A table of net spin moments per atom for crystals that contain cobalt

For 8 crystals that contain cobalt, the net spin moments per atom were calculated with PBEsol, using VASP 6.6.1. The results are gathered in the table below. The mean atomic mass follows from the formula alone, so it is not among the calculated results.

```json
[
  {"crystal": "Fe3Co6Si2Ge (P-3m1)", "mean atomic mass (u)": 54.16, "net moment per atom (μB)": 1.32},
  {"crystal": "TiCo8W3 (P-4m2)", "mean atomic mass (u)": 89.24, "net moment per atom (μB)": 0.17},
  {"crystal": "CoAs2O6 (P-31m)", "mean atomic mass (u)": 33.86, "net moment per atom (μB)": 0.33},
  {"crystal": "TiVCo4Sn2 (P4/nmm)", "mean atomic mass (u)": 71.50, "net moment per atom (μB)": 0.61},
  {"crystal": "Co2NiCu (P3m1)", "mean atomic mass (u)": 60.03, "net moment per atom (μB)": 0.91},
  {"crystal": "CaCo4O8 (R-3m)", "mean atomic mass (u)": 31.06, "net moment per atom (μB)": 0.15},
  {"crystal": "La2Co3 (Cmce)", "mean atomic mass (u)": 90.92, "net moment per atom (μB)": 0.34},
  {"crystal": "CoPt2Rh (C2/m)", "mean atomic mass (u)": 138.00, "net moment per atom (μB)": 0.74}
]
```

Among the crystals in the table, Fe3Co6Si2Ge has the largest net spin moment per atom (1.32 μB), and CaCo4O8 has the smallest net spin moment per atom (0.15 μB). For these crystals the mean atomic mass does not follow the net spin moment per atom in any clear way.